The values in the table were not taken from experiment but calculated with HSE06 in VASP: they gave the maximum atomic spin moment and band gap of 10 crystals that contain oxygen. We took the crystal structures as previously relaxed with PBEsol. The mean atomic mass in the table was not a result of the calculations but followed directly from the formula.

| crystal | structure | mean atomic mass (u) | max. spin moment of an atom (μB) | band gap (eV) |
|---|---|---|---|---|
| CrCdO2 | P2_1/m | 49.10 | 3.50 | 0.0 |
| Nd2NiO4 | I4/mmm | 58.74 | 2.81 | 0.0 |
| Li2Ta3MnO8 | R3m | 52.83 | 4.42 | 0.0 |
| TiMnPb2O6 | Fm-3m | 61.32 | 2.84 | 1.9 |
| MnSeO4 | Cmcm | 32.98 | 4.58 | 2.3 |
| TiFe2PbO6 | R3 | 46.28 | 4.12 | 2.6 |
| Ba3Mn2O8 | R-3m | 49.99 | 1.79 | 3.2 |
| ZrMnO3 | R-3 | 38.83 | 4.55 | 4.4 |
| Cr2O3 | R-3c | 30.40 | 2.83 | 4.4 |
| LiCrO2 | C2/m | 22.73 | 2.85 | 4.7 |

With a mean atomic mass of 49.10 u, CrCdO2 was close to Ba3Mn2O8 at 49.99 u. Their band gaps, however, were clearly apart, at 0.0 eV and 3.2 eV. The table showed a tendency for the band gap to be smaller in crystals whose mean atomic mass was higher. For TiMnPb2O6 compared with CrCdO2, the tendency was reversed. The mean atomic mass was 61.32 u against 49.10 u, while the band gap was 1.9 eV against 0.0 eV, so TiMnPb2O6 had the higher mean atomic mass and still the larger band gap.